Density, Debye temperature, elastic constant C12 and Young's modulus across crystals of space group P4/mmm

For 10 crystals of space group P4/mmm I calculated the density, Debye temperature, elastic constant C12 and Young's modulus with SevenNet-l3i5, using SevenNet, and collected the results below.

```
crystal,density (g/cm³),elastic Debye temperature (K),C12 (GPa),Young's modulus (GPa)
GaAlSb2,5.92,216.82,62,55.5
Ce3ZrO8,6.80,473.55,177,200.8
KRu2BiO6,7.26,367.98,125,129.3
Sc2ZnAl,4.00,313.97,61,67.8
TiTaMo6,10.37,264.74,196,115.0
Al2CoRh,7.05,456.67,162,191.7
HfCrN2,10.14,412.44,193,201.3
BaSrZr2O6,5.54,527.22,77,216.5
Ba2TiCrO6,5.98,518.11,111,206.4
NaAgO,5.07,305.16,30,69.8
```

On the whole, density goes up with elastic constant C12: where the elastic constant C12 is higher, the density tends to be higher too. Compare Ce3ZrO8 and KRu2BiO6: Ce3ZrO8 has an elastic constant C12 of 177 GPa and KRu2BiO6 one of 125 GPa, so Ce3ZrO8 has the higher elastic constant C12. Its density is lower, though: 6.80 g/cm³ for Ce3ZrO8, 7.26 g/cm³ for KRu2BiO6. The highest density belongs to TiTaMo6 (10.37 g/cm³), the lowest to Sc2ZnAl (4.00 g/cm³).